### Calculated density of states near the Fermi level, surface energy and work function of films with (100) faces

r2SCAN+D3(BJ) calculations in the unnamed code give the density of states near the Fermi level, surface energy and work function shown below for 10 films with (100) faces.

| crystal | crystal structure | film | DOS within 0.2 eV of the Fermi level (states/eV per atom) | surface energy (J/m²) | work function (eV) |
|---|---|---|---|---|---|
| Zr3Si(100) | P4_2/n | 10.9 Å | 1.0 | 2.256 | 3.48 |
| Li2Mg(100) | Cmcm | 9.8 Å | 0.5 | 0.740 | 3.53 |
| Zr2SiGe(100) | Pmn2_1 | 5.7 Å | 0.3 | 1.980 | 3.72 |
| BaCu2As2(100) | I4/mmm | 6.3 Å | 0.6 | 1.071 | 3.82 |
| Sr2Cu3O5(100) | Cmmm | 5.8 Å | 0.3 | 1.240 | 3.84 |
| Mg3RuC4(100) | Immm | 5.1 Å | 0.5 | 1.619 | 3.92 |
| TiSi2(100) | Fddd | 9.5 Å | 0.5 | 2.602 | 3.95 |
| ZrAl3(100) | I4/mmm | 4.0 Å | 0.6 | 2.032 | 3.98 |
| Cu2PS4(100) | I-42m | 13.3 Å | 0.9 | 0.528 | 6.01 |
| IrO2(100) | P4_2/mnm | 9.1 Å | 0.7 | 2.625 | 6.12 |

Sorting by the density of states near the Fermi level gives no clear trend in the work function.